**Results for crystals of space group Cm (minimum direct gaps)**

I calculated the minimum direct gaps of 13 crystals of space group Cm with r2SCAN, using VASP, and the values are collected in the table below. Keep in mind that the mean atomic mass is not a computed result. It is fixed by the composition.

| crystal | minimum direct gap (eV) | mean atomic mass (u) |
|---|---|---|
| Zn2CdHg3Te6 | 0.419 | 134 |
| MgHg7O8 | 0.458 | 97 |
| BaAg2GeSe3S | 1.005 | 87 |
| Ga7Sb4As3 | 0.227 | 86 |
| Ge6TeSe5 | 0.720 | 80 |
| Zn5PbSe3S3 | 2.047 | 72 |
| Zn4TeSeS2 | 1.434 | 67 |
| Al2InBAs4 | 0.281 | 60 |
| MgZnCd2S4 | 2.161 | 55 |
| Al4As3P | 2.192 | 45 |
| Mg5Se2S3 | 3.596 | 38 |
| CaNbVO6 | 2.888 | 31 |
| KPH2SeO3 | 4.642 | 25 |

The minimum direct gap ranges from 0.227 eV for Ga7Sb4As3 up to 4.642 eV for KPH2SeO3. I see a general trend: a higher mean atomic mass usually comes with a smaller minimum direct gap. BaAg2GeSe3S and Al2InBAs4 don't fit the trend. Although BaAg2GeSe3S has the higher mean atomic mass (87 u versus 60 u), its minimum direct gap is larger: 1.005 eV against 0.281 eV. If I take only the 3 crystals that contain oxygen, the minimum direct gap averages 2.663 eV. The others average 1.408 eV.